This table covers 15 crystals that contain arsenic. Its columns give the density, formation energy, mean nearest-neighbour distance and effective hole mass, computed with WC using SIESTA 5.4.2.

```
crystal      structure  density (g/cm³)  formation energy (eV/atom)  mean nearest-neighbour distance (Å)  hole mass (mₑ)
In5AsP4          I-4m2              4.9                     -0.1906                                2.571           0.084
Al3Ga3As2P4         Cm              3.6                     -0.4645                                2.390           0.218
Ag3AsO3            R3c              7.6                     -0.5148                                1.996           1.311
K4CdAs2           R-3m              2.6                     -0.4723                                2.985           1.788
Al5As3P2          Imm2              3.1                     -0.5216                                2.411           0.307
Al5Sb2As2P          Cm              3.7                     -0.3426                                2.481           0.320
Al5Sb3AsP           Cm              3.8                     -0.2771                                2.503           0.318
Al6SbAs4P           Cm              3.6                     -0.4235                                2.454           0.236
GaAlAs2             Cm              4.4                     -0.3991                                2.466           0.152
Al5SbAs3P           Cm              3.6                     -0.4191                                2.456           0.330
B5Sb4As            R3m              5.9                      0.3115                                2.217           0.214
Ag6AsPO6            R3              7.4                     -0.6653                                1.960           0.926
Ga6AsP5           C222              4.3                     -0.3816                                2.380           0.176
In6AsP5           C222              4.8                     -0.2001                                2.570           0.077
MgSiAs2          I-42d              3.5                     -0.3070                                2.440           0.214
```

B5Sb4As has the highest formation energy here, 0.3115 eV/atom. Ag6AsPO6 has the lowest, -0.6653 eV/atom. The effective hole mass and the formation energy tend to go opposite ways. A larger effective hole mass usually comes with a lower formation energy. There can be exceptions. Compare Al5Sb2As2P with Al3Ga3As2P4. The effective hole mass is 0.320 mₑ for Al5Sb2As2P and 0.218 mₑ for Al3Ga3As2P4. The formation energy is -0.3426 eV/atom for Al5Sb2As2P and -0.4645 eV/atom for Al3Ga3As2P4. So here the trend breaks, since the formation energy of Al5Sb2As2P is higher. Take Al3Ga3As2P4 and B5Sb4As. The effective hole mass barely differs, 0.218 mₑ versus 0.214 mₑ. The formation energy does differ, -0.4645 eV/atom versus 0.3115 eV/atom.